### Calculated minimum direct gap, volume per atom and effective hole mass for crystals of space group Cm

Using VASP 6.6.1 with rev-vdW-DF2, we calculated the minimum direct gap, volume per atom and effective hole mass for 18 crystals of space group Cm. The table shows what came out.

| crystal | minimum direct gap (eV) | volume per atom (Å³) | hole mass (mₑ) |
|---|---|---|---|
| In4Se3S | 0.30 | 29.03 | 0.12 |
| In6TeSe2S3 | 0.32 | 29.37 | 0.12 |
| In3Se2S | 0.34 | 28.75 | 0.14 |
| Sb4Te2Se3S | 0.40 | 28.36 | 0.20 |
| As4Te3S3 | 0.53 | 24.59 | 0.30 |
| In2SeS | 1.22 | 25.29 | 0.30 |
| Sn8TeSe7 | 0.69 | 27.98 | 0.35 |
| GaB3AsN3 | 0.42 | 12.14 | 0.39 |
| AlB4P2N3 | 1.55 | 12.51 | 0.51 |
| W4Se5S3 | 1.30 | 19.66 | 0.84 |
| W2Se3S | 1.36 | 20.05 | 0.86 |
| Sn8TeO7 | 1.36 | 23.17 | 0.87 |
| Sn8TeS7 | 0.97 | 25.92 | 1.02 |
| GeSn7O8 | 1.58 | 17.58 | 1.04 |
| Mo4TeSe7 | 1.07 | 21.13 | 1.11 |
| MgGe2SnO4 | 1.48 | 13.91 | 1.57 |
| ScB5N6 | 3.08 | 8.30 | 2.04 |
| W2Mo2Te7S | 0.79 | 24.56 | 3.21 |

Crystals with a larger volume per atom mostly have a smaller minimum direct gap. Sn8TeO7 and GaB3AsN3 go against this. Although Sn8TeO7 has the larger volume per atom of the two, 23.17 Å³ against 12.14 Å³, its minimum direct gap is larger, 1.36 eV against 0.42 eV. The 3 crystals that contain boron have a mean minimum direct gap of 1.68 eV, the others one of 0.91 eV.